Take 6 crystals of three elements. Their mean nearest-neighbour distance and formation energy, as listed below, were obtained from PBE calculations in GPAW.

| crystal | structure | mean nearest-neighbour distance (Å) | formation energy (eV/atom) |
|---|---|---|---|
| NbVO4 | I-4m2 | 1.9874 | −2.4710 |
| Zr3Sn3N8 | R-3m | 2.1222 | −0.5621 |
| MoSiGe | P2_1/m | 2.5517 | −0.3124 |
| LiCu3Sn2 | P-3m1 | 2.5525 | 0.0242 |
| NbVMn | Imma | 2.5878 | −0.1803 |
| AlIn4As5 | Cm | 2.6116 | −0.2905 |

Now compare the formation energy with the mean nearest-neighbour distance. Crystals whose formation energy is higher mostly have a larger mean nearest-neighbour distance too. This is a tendency, not a strict rule. Not every pair follows this. For LiCu3Sn2, the formation energy is 0.0242 eV/atom, above the −0.2905 eV/atom of AlIn4As5. But the mean nearest-neighbour distance of LiCu3Sn2 is 2.5525 Å, which is smaller than the 2.6116 Å of AlIn4As5. AlIn4As5 has the largest mean nearest-neighbour distance here, 2.6116 Å. NbVO4 has the smallest, 1.9874 Å.